# Screening films with (100) faces by electron affinity and band gap

For each of 9 films with (100) faces, we calculated the electron affinity and band gap with r2SCAN, using VASP.

| crystal | crystal structure | film | electron affinity (eV) | band gap (eV) |
|---|---|---|---|---|
| K2HBrO(100) | P2_1/m | 6.3 Å | 0.720 | 3.98 |
| Sr2MgWO6(100) | I4/m | 5.6 Å | 1.933 | 3.07 |
| GeSiC2(100) | P-4m2 | 11.0 Å, H-capped | 2.629 | 2.20 |
| In5As4P(100) | I-4m2 | 4.3 Å | 3.507 | 1.84 |
| NaSbO3(100) | Pnma | 5.5 Å | 4.541 | 1.81 |
| AlGa2P3(100) | C2 | 11.6 Å | 4.183 | 1.50 |
| Al2Ga3Sb5(100) | Imm2 | 4.3 Å | 3.767 | 1.40 |
| YSc4N5(100) | C2/m | 14.1 Å | 3.320 | 0.57 |
| TiWO4(100) | Pmn2_1 | 5.7 Å | 3.841 | 0.35 |

Of all the crystals in the table, K2HBrO(100) has the largest band gap (3.98 eV) and TiWO4(100) has the smallest band gap (0.35 eV). In this set, a larger electron affinity generally comes with a smaller band gap, although the relation is not strict. NaSbO3(100) goes against the trend when set beside YSc4N5(100). Its electron affinity is larger, 4.541 eV against 3.320 eV, while its band gap is larger, 1.81 eV against 0.57 eV.